Calculated density and volume per atom of crystals that contain nitrogen

For each of 10 crystals that contain nitrogen, the file records the density and volume per atom as calculated with PBEsol using VASP 6.6.1.

<table>
<tr><th>crystal</th><th>structure</th><th>density (g/cm³)</th><th>volume per atom (Å³)</th></tr>
<tr><td>ZrNb2Mo3N6</td><td>P3m1</td><td>8.628</td><td>10.41</td></tr>
<tr><td>Sr3GaN3</td><td>P6_3/m</td><td>4.732</td><td>18.78</td></tr>
<tr><td>Sc2Al2In3N7</td><td>R3m</td><td>6.335</td><td>10.98</td></tr>
<tr><td>Zr5SnN6</td><td>C2/m</td><td>7.437</td><td>12.26</td></tr>
<tr><td>Sc3Ga2N5</td><td>I4/mmm</td><td>5.386</td><td>10.62</td></tr>
<tr><td>MoN</td><td>NiAs type</td><td>9.319</td><td>9.80</td></tr>
<tr><td>FePb3N3</td><td>P6_3/m</td><td>9.306</td><td>18.34</td></tr>
<tr><td>Al4Ga4Sb6PN</td><td>I-42m</td><td>4.831</td><td>24.97</td></tr>
<tr><td>ZrMo3N4</td><td>P-3m1</td><td>8.772</td><td>10.30</td></tr>
<tr><td>W5Mo2N7</td><td>P-6m2</td><td>14.247</td><td>10.07</td></tr>
</table>

In most cases, the entries with a larger volume per atom are those with a lower density. One counter-example is FePb3N3, whose volume per atom of 18.34 Å³ is larger than the 10.62 Å³ of Sc3Ga2N5. Even so, its density is higher, at 9.306 g/cm³ compared with 5.386 g/cm³. FePb3N3 is denser than Sc3Ga2N5 although it has the larger volume per atom, because its atoms are heavier on average: 102.78 u against 34.43 u. Not every crystal in this data set has necessarily been made. The calculations do not settle that question, and some entries are purely theoretical.